**Computed mean nearest-neighbour distance, bulk modulus, longitudinal speed of sound and elastic constant C44 across crystals of space group P3m1**

The table below lists the mean nearest-neighbour distance, bulk modulus, longitudinal speed of sound and elastic constant C44 of 11 crystals of space group P3m1. All values were calculated with MACE-MPA-0 in MACE 0.3.16.

```
crystal       mean nearest-neighbour distance (Å)  bulk modulus (GPa)  longitudinal speed of sound (km/s)  C44 (GPa)
GaB3As4                                      2.13              106.79                                5.61         41
Hf2TiC2N                                     2.24              265.78                                6.96        179
Si4GeSn                                      2.43               74.97                                5.79         31
ZrCrSiN3                                     2.02              191.40                                6.99        114
Ti3Nb3C2N4                                   2.15              278.00                                8.31        176
LaCeO3                                       2.41              103.86                                4.53         47
Al2CuPt2                                     2.52              145.65                                4.39         34
Co5Ru2Si2Ge2                                 2.33              185.74                                5.57         45
AlGa3PN3                                     2.00              116.81                                6.48         58
ZrTiVN3                                      2.13              245.17                                7.95        136
MgHg3S3O                                     2.38               55.16                                3.33         12
```

As a rule, where the bulk modulus is higher, the elastic constant C44 is higher too. Compare Al2CuPt2 with LaCeO3: although Al2CuPt2 has the higher bulk modulus, 145.65 GPa as opposed to 103.86 GPa, its elastic constant C44 (34 GPa) is lower than that of LaCeO3 (47 GPa). A mean bulk modulus of 262.98 GPa is found for the 3 crystals that contain titanium, compared with 122.55 GPa for all others.